Using MACE-MPA-0 in MACE, the mean nearest-neighbour distance and surface energy were calculated for 10 films with (0001) faces, and the results are tabulated below.

| crystal | crystal structure | film | mean nearest-neighbour distance (Å) | surface energy (J/m²) |
|---|---|---|---|---|
| BaPb3(0001) | R-3m | 22.9 Å | 3.41 | 0.30 |
| Mn3Sn(0001) | P6_3/mmc | 4.2 Å | 2.65 | 1.15 |
| Ru(0001) | hcp | 12.9 Å | 2.63 | 2.68 |
| Co3W(0001) | P6_3/mmc | 8.2 Å | 2.48 | 2.62 |
| CrSi2(0001) | P6_222 | 8.5 Å | 2.43 | 1.64 |
| Lu2O3(0001) | P-3m1 | 17.3 Å | 2.22 | 0.70 |
| Sc2O3(0001) | P-3m1 | 5.5 Å | 2.14 | 0.56 |
| MgO(0001) | P6_3/mmc | 6.3 Å | 2.02 | 0.79 |
| GaInO3(0001) | R-3 | 4.8 Å | 2.01 | 1.26 |
| SiO2(0001) | P3_221 | 7.4 Å | 1.59 | 2.20 |

Of all the entries, Ru(0001) has the highest surface energy, at 2.68 J/m². The lowest surface energy, 0.30 J/m², is found for BaPb3(0001). In this table the mean nearest-neighbour distance and the surface energy show no clear relation. Mn3Sn(0001) (2.65 Å) and Ru(0001) (2.63 Å) differ little in mean nearest-neighbour distance. Their surface energy, however, is 1.15 J/m² and 2.68 J/m² respectively.